The table below lists the effective hole mass and band gap of 10 crystals that contain zinc, calculated with MS2 in VASP 6.6.1. The crystal structures had been relaxed with r2SCAN beforehand. The mean atomic mass listed was obtained from the formula of each crystal.

```
crystal           mean atomic mass (u)  hole mass (mₑ)  band gap (eV)
Zn2SeS (Cm)                      60.45           0.445           2.02
Zn2SeS (P3m1)                    60.45           0.417           1.80
Zn2SiGeP4 (Pc)                   44.42           0.353           1.45
Zn4Te3Se (P-4m2)                 90.41           0.226           1.36
Zn3Te2Se (Imm2)                  88.39           0.230           1.34
Zn5HgTe6 (Cm)                   107.76           0.186           1.04
Zn2SiGeAs4 (Pc)                  66.40           0.187           0.92
ZnCd6Te6Se (Cm)                 113.17           0.190           0.91
Zn4Te2SeS (P3m1)                 78.47           0.305           0.60
Mg5Zn2Se7 (Immm)                 57.51           0.508           0.41
```

A higher mean atomic mass mostly went together with a smaller effective hole mass. Against the tendency, Zn2SeS (Cm) shows a higher mean atomic mass than Zn2SiGeP4 (60.45 u vs. 44.42 u), while its effective hole mass is larger (0.445 mₑ vs. 0.353 mₑ). The tendency likewise did not hold for Zn4Te3Se and Zn2SiGeAs4. The mean atomic mass of Zn4Te3Se was higher at 90.41 u, compared with 66.40 u for Zn2SiGeAs4, while its effective hole mass was larger, at 0.226 mₑ compared with 0.187 mₑ. Of all entries, Mg5Zn2Se7 had the largest effective hole mass (0.508 mₑ) and Zn5HgTe6 the smallest (0.186 mₑ).